# Calculated net spin moment per atom, density of states near the Fermi level and degree of spin polarisation near the Fermi level of crystals that contain molybdenum

The following net spin moment per atom, density of states near the Fermi level and degree of spin polarisation near the Fermi level of 8 crystals that contain molybdenum come from calculations I ran in GPAW with LDA. I did not calculate the mean atomic mass. It follows from the chemical formula.

| crystal | structure | net moment per atom (μB) | DOS within 0.2 eV of the Fermi level (states/eV per atom) | degree of spin polarisation (%) | mean atomic mass (u) |
|---|---|---|---|---|---|
| AlCo6Mo | P4/mmm | 0.069 | 1.2 | 14.5 | 59.57 |
| TaCo4Ni2Mo | Amm2 | 0.090 | 0.9 | 26.4 | 78.75 |
| CoMo | CsCl type | 0.631 | 2.0 | 33.8 | 77.44 |
| MnMo | Cmmm | 0.554 | 1.1 | 37.9 | 75.44 |
| Sr2CrMoO6 | P4/mmm | 0.193 | 0.4 | 39.3 | 41.92 |
| MnMoO4 | Cmmm | 0.376 | 0.5 | 44.4 | 35.81 |
| CsMoF3 | cubic perovskite | 0.396 | 0.5 | 55.6 | 57.17 |
| MoSnO4 | Cmmm | 0.296 | 0.5 | 61.7 | 46.44 |

I see a general tendency for the degree of spin polarisation near the Fermi level to decrease as the density of states near the Fermi level increases. The tendency does not hold for CsMoF3 and Sr2CrMoO6. Although CsMoF3 has the higher density of states near the Fermi level, 0.5 states/eV per atom compared with 0.4 states/eV per atom, its degree of spin polarisation near the Fermi level of 55.6 % is higher than the 39.3 % of Sr2CrMoO6. The 3 crystals that contain cobalt have a mean degree of spin polarisation near the Fermi level of 24.9 %, against 47.8 % for the others. The degree of spin polarisation near the Fermi level ranges from 14.5 % for AlCo6Mo to 61.7 % for MoSnO4.